## Computed minimum direct gaps, crystals of space group P4/mmm

The table below gives calculated minimum direct gaps for 10 crystals of space group P4/mmm, obtained with HSEsol as implemented in VASP. The calculations use structures previously relaxed with a different method, r2SCAN. The mean atomic mass is not a calculated result. It follows directly from the chemical formula.

| crystal | mean atomic mass (u) | minimum direct gap (eV) |
|---|---|---|
| NaLaSi2O6 | 31.41 | 5.74 |
| BaCaTi2O6 | 36.91 | 3.46 |
| NaScSn2O6 | 40.14 | 3.99 |
| LaYSc2O6 | 41.37 | 3.98 |
| NaYSn2O6 | 44.53 | 4.12 |
| NaLaSn2O6 | 49.53 | 3.89 |
| K2PtCl4 | 59.30 | 3.35 |
| Ti2SnPb3O9 | 65.34 | 2.90 |
| HfTiPb2O6 | 73.68 | 2.77 |
| Cd2SeS | 83.96 | 1.35 |

In most cases, the entries with a larger minimum direct gap are those with a lower mean atomic mass. The trend does not hold for NaYSn2O6 and BaCaTi2O6. Although NaYSn2O6 has the larger minimum direct gap of the two (4.12 eV versus 3.46 eV), its mean atomic mass of 44.53 u is higher than that of BaCaTi2O6 (36.91 u). The 4 crystals that contain sodium have a mean minimum direct gap of 4.44 eV. For the remaining entries the mean is 2.97 eV. Along NaScSn2O6 3.99 eV, NaYSn2O6 4.12 eV, NaLaSn2O6 3.89 eV, where one element is swapped for its heavier group neighbour at each step, the minimum direct gap does not follow a single direction.